Bulk modulus and Young's modulus for crystals of space group C2/c

Using UPET with PET-MAD-S 1.6, we calculated the bulk modulus and Young's modulus of 17 crystals of space group C2/c, and the results are collected in the table.

```json
[
  {"crystal": "WMoN2", "bulk modulus (GPa)": 326.01, "Young's modulus (GPa)": 451},
  {"crystal": "Ta3WC4", "bulk modulus (GPa)": 278.75, "Young's modulus (GPa)": 387},
  {"crystal": "HfTaVC3", "bulk modulus (GPa)": 239.82, "Young's modulus (GPa)": 378},
  {"crystal": "HfTi2CN2", "bulk modulus (GPa)": 237.52, "Young's modulus (GPa)": 390},
  {"crystal": "Hf3NbN4", "bulk modulus (GPa)": 231.18, "Young's modulus (GPa)": 326},
  {"crystal": "ScAlGaN3", "bulk modulus (GPa)": 229.42, "Young's modulus (GPa)": 384},
  {"crystal": "ScInN2", "bulk modulus (GPa)": 193.22, "Young's modulus (GPa)": 295},
  {"crystal": "YScAlN3", "bulk modulus (GPa)": 180.77, "Young's modulus (GPa)": 312},
  {"crystal": "Lu3InN4", "bulk modulus (GPa)": 166.01, "Young's modulus (GPa)": 299},
  {"crystal": "AlCuW2O8", "bulk modulus (GPa)": 164.17, "Young's modulus (GPa)": 168},
  {"crystal": "AlAgW2O8", "bulk modulus (GPa)": 138.49, "Young's modulus (GPa)": 146},
  {"crystal": "HfZn3AlGa2", "bulk modulus (GPa)": 85.66, "Young's modulus (GPa)": 121},
  {"crystal": "AlHgW2O8", "bulk modulus (GPa)": 81.50, "Young's modulus (GPa)": 128},
  {"crystal": "Sn3TeSe2", "bulk modulus (GPa)": 41.71, "Young's modulus (GPa)": 56},
  {"crystal": "RbReN2F2", "bulk modulus (GPa)": 36.64, "Young's modulus (GPa)": 45},
  {"crystal": "TiO2", "bulk modulus (GPa)": 33.49, "Young's modulus (GPa)": 34},
  {"crystal": "Na3ClF2", "bulk modulus (GPa)": 23.61, "Young's modulus (GPa)": 35}
]
```

- At 326.01 GPa, the bulk modulus of WMoN2 is the highest listed. Na3ClF2 sits at the other end with 23.61 GPa.
- Sorting by Young's modulus shows a tendency: the higher the Young's modulus, the higher the bulk modulus, with some departures.
- HfTi2CN2 and Ta3WC4 run against this tendency: HfTi2CN2 has the higher Young's modulus of the two (390 GPa against 387 GPa), yet its bulk modulus is lower (237.52 GPa against 278.75 GPa).
- The 3 crystals that contain carbon have a mean bulk modulus of 252.03 GPa, the others one of 137.99 GPa.